## Worked example: volume per atom and density of crystals of two elements

For this exercise we take 14 crystals of two elements and tabulate their volume per atom and density, values that were calculated with PBE using ABINIT. Note that the column for the mean atomic mass comes from the formula alone and not from the calculations.

```
crystal  structure  volume per atom (Å³)  mean atomic mass (u)  density (g/cm³)
AuPt       WC type                 16.82                   196            19.35
CuAu        P4/mmm                 14.97                   130            14.45
ZnAu     CsCl type                 16.19                   131            13.45
NbRh        P4/mmm                 15.85                    98            10.26
InPd     CsCl type                 18.04                   111            10.18
IrSe2     fluorite                 19.41                   117             9.99
PbS      rock salt                 27.15                   120             7.32
MoAs2     fluorite                 19.24                    82             7.07
SnO2        rutile                 12.53                    50             6.66
SnO         P4/nmm                 18.52                    67             6.04
SiC       wurtzite                 10.51                    20             3.17
BN            Pnma                  6.79                    12             3.04
Al2O3        P-3m1                 11.95                    20             2.83
LiO         P4/mmm                  7.45                    11             2.56
```

Broadly speaking, the crystals with a higher mean atomic mass are also those with a larger volume per atom, though the link is a tendency rather than a rule. CuAu and MoAs2 go against this tendency. CuAu has the higher mean atomic mass (130 u against 82 u), yet its volume per atom is smaller: 14.97 Å³ against 19.24 Å³. Of all the crystals in the table, PbS has the largest volume per atom, 27.15 Å³, and BN the smallest, 6.79 Å³.

With PBE, volumes tend to come out slightly larger than measured, and densities accordingly slightly too low.